Volume per atom, maximum zone-centre phonon frequency without LO shift and minimum optical phonon frequency of crystals that contain titanium

For 6 crystals that contain titanium, the volume per atom, maximum zone-centre phonon frequency without LO shift and minimum optical phonon frequency were calculated with PBE in SIESTA and are given in the table.

| crystal | structure | volume per atom (Å³) | max. phonon at Γ, no LO shift (cm⁻¹) | min. optical phonon at Γ (cm⁻¹) |
|---|---|---|---|---|
| TiCo2Hg | Heusler | 14.0 | 216.4 | 177 |
| Ti7Nb | Im-3m | 17.4 | 224.7 | -118 |
| Ti3Mo | Fm-3m | 16.6 | 235.8 | 107 |
| TiCu | P4/nmm | 14.4 | 295.3 | 180 |
| TiS2 | Fd-3m | 19.8 | 366.1 | -96 |
| TiO2 | Pbcn | 10.5 | 794.0 | 136 |

The volume per atom mostly decreases as the minimum optical phonon frequency increases. TiCu does not follow this tendency. Compared with TiO2, it has the higher minimum optical phonon frequency (180 cm⁻¹ against 136 cm⁻¹), but the larger volume per atom (14.4 Å³ against 10.5 Å³).

Volumes from PBE are usually slightly larger than measured ones, and densities are correspondingly slightly too low. A negative value in the table denotes an imaginary phonon frequency. Such a frequency indicates that the structure is not stable in this form.